### Crystals of space group I-4 and their calculated volume per atom and band gap

For 9 crystals of space group I-4, the volume per atom and band gap were calculated with PBEsol, using VASP 6.6.1, and are collected in the table that follows.

<table>
<tr><th>crystal</th><th>volume per atom (Å³)</th><th>band gap (eV)</th></tr>
<tr><td>LaScTa2O8</td><td>12.23</td><td>3.78</td></tr>
<tr><td>Hf2NbAlO8</td><td>10.34</td><td>3.01</td></tr>
<tr><td>Gd2MoSiO8</td><td>11.82</td><td>2.32</td></tr>
<tr><td>Li3InH8N4</td><td>10.08</td><td>1.22</td></tr>
<tr><td>ScGaCu2Se4</td><td>22.56</td><td>1.05</td></tr>
<tr><td>GaAuSnS4</td><td>22.83</td><td>0.80</td></tr>
<tr><td>Si2GeSnP4</td><td>19.42</td><td>0.00</td></tr>
<tr><td>CuAgHgGeS4</td><td>20.90</td><td>0.00</td></tr>
<tr><td>In2CuAgSe4</td><td>25.67</td><td>0.00</td></tr>
</table>

A general tendency may be observed here: the larger the band gap, the smaller, as a rule, the volume per atom. One exception is LaScTa2O8. Its band gap of 3.78 eV exceeds the 1.22 eV of Li3InH8N4, while its volume per atom, at 12.23 Å³, is larger than that of Li3InH8N4, at 10.08 Å³.